# Summary of calculated volume per atom, formation energy and lattice parameter c in crystals of space group Pmc2_1 that contain palladium

Here we summarize PBE calculations in VASP 6.6.1 of the volume per atom, formation energy and lattice parameter c for 16 crystals of space group Pmc2_1 that contain palladium. Unlike the other columns, the mean atomic mass is taken from the formula rather than calculated.

<table>
<tr><th>crystal</th><th>volume per atom (Å³)</th><th>formation energy (eV/atom)</th><th>c (Å)</th><th>mean atomic mass (u)</th></tr>
<tr><td>FePdB2</td><td>9.22</td><td>-0.12</td><td>5.515</td><td>45.97</td></tr>
<tr><td>Ni3PdSi4</td><td>12.96</td><td>-0.49</td><td>5.332</td><td>49.35</td></tr>
<tr><td>CoPdSi2</td><td>13.28</td><td>-0.55</td><td>5.391</td><td>55.38</td></tr>
<tr><td>NiPdSi2</td><td>13.62</td><td>-0.51</td><td>5.412</td><td>55.32</td></tr>
<tr><td>Ti2NiPdSi2</td><td>14.08</td><td>-0.84</td><td>6.270</td><td>52.84</td></tr>
<tr><td>PdRuSi2</td><td>14.23</td><td>-0.61</td><td>5.674</td><td>65.91</td></tr>
<tr><td>VPdSi2</td><td>14.46</td><td>-0.37</td><td>5.706</td><td>53.38</td></tr>
<tr><td>PdIrSi2</td><td>14.79</td><td>-0.65</td><td>5.498</td><td>88.70</td></tr>
<tr><td>NiPdGe2</td><td>15.15</td><td>-0.37</td><td>5.603</td><td>77.59</td></tr>
<tr><td>PdPtSi2</td><td>15.22</td><td>-0.60</td><td>5.624</td><td>89.42</td></tr>
<tr><td>PdPt3Si4</td><td>15.30</td><td>-0.64</td><td>5.646</td><td>100.50</td></tr>
<tr><td>Pd2SiGe</td><td>15.82</td><td>-0.47</td><td>5.765</td><td>78.39</td></tr>
<tr><td>PdPtSiGe</td><td>15.97</td><td>-0.52</td><td>5.709</td><td>100.55</td></tr>
<tr><td>PdIrGe2</td><td>16.28</td><td>-0.41</td><td>5.612</td><td>110.97</td></tr>
<tr><td>PdPtGe2</td><td>16.75</td><td>-0.46</td><td>5.801</td><td>111.69</td></tr>
<tr><td>Sm2Co2Pd</td><td>19.25</td><td>-0.26</td><td>7.002</td><td>105.00</td></tr>
</table>

Crystals with a larger volume per atom mostly have a larger lattice parameter c as well, though the trend is not strict. One exception is PdIrGe2, with a volume per atom of 16.28 Å³ and a lattice parameter c of 5.612 Å, compared with Ti2NiPdSi2, with a volume per atom of 14.08 Å³ and a lattice parameter c of 6.270 Å. Its volume per atom is larger, but its lattice parameter c is smaller. The lattice parameter c spans from 5.332 Å for Ni3PdSi4 to 7.002 Å for Sm2Co2Pd.